**Results for crystals that contain potassium: band gap and formation energy**

For 7 crystals that contain potassium, the table gives the band gap and formation energy as calculated with PBEsol in GPAW 26.7.0. Mean atomic masses are given by the formula of each crystal and are not calculated results.

| crystal | structure | mean atomic mass (u) | band gap (eV) | formation energy (eV/atom) |
|---|---|---|---|---|
| RbK5F6 | C2/m | 32.91 | 6.04 | -2.699 |
| KMgAs | P6_3mc | 46.11 | 0.33 | -0.467 |
| KMoS2 | P-1 | 49.79 | 0.87 | -0.965 |
| KY2CuS4 | Cmcm | 51.09 | 0.87 | -1.741 |
| KAg2PS4 | I-42m | 51.76 | 1.14 | -0.497 |
| CsKNa2 | P4/mmm | 54.50 | 0.00 | 0.026 |
| K2Pb3Bi | R-3m | 151.46 | 0.00 | -0.245 |

- As a tendency, the band gap is smaller in those crystals whose formation energy is higher.
- The tendency does not hold for KAg2PS4 and KY2CuS4. Although KAg2PS4 has a higher formation energy (-0.497 eV/atom, compared with -1.741 eV/atom), its band gap is larger: 1.14 eV against 0.87 eV.
- With 0.026 eV/atom, CsKNa2 has the highest formation energy of all, while the formation energy of RbK5F6, -2.699 eV/atom, is the lowest in the table.